## Computed effective hole mass, formation energy and lattice parameter c for crystals of space group R-3

We calculated the effective hole mass, formation energy and lattice parameter c of 6 crystals of space group R-3 with AM05, using SIESTA, and list them in the following table.

```
crystal    hole mass (mₑ)  formation energy (eV/atom)    c (Å)
Sc2AlBiO6            2.38                      -2.700  13.9390
Li2TaSbO6            2.21                      -2.110  13.7822
Lu2CdSiO6            2.03                      -2.722  13.0244
TaAg2SbO6            2.02                      -1.399  13.6981
La2AlBiO6            1.97                      -2.688  13.6791
In2CdSiO6            1.70                      -1.694  13.3145
```

Crystals with a larger lattice parameter c tend to have a larger effective hole mass as well. The trend does not hold for La2AlBiO6 and Lu2CdSiO6, among others: La2AlBiO6 has the larger lattice parameter c of the two (13.6791 Å against 13.0244 Å) but a smaller effective hole mass (1.97 mₑ against 2.03 mₑ). The effective hole mass is largest for Sc2AlBiO6, at 2.38 mₑ, and smallest for In2CdSiO6, at 1.70 mₑ.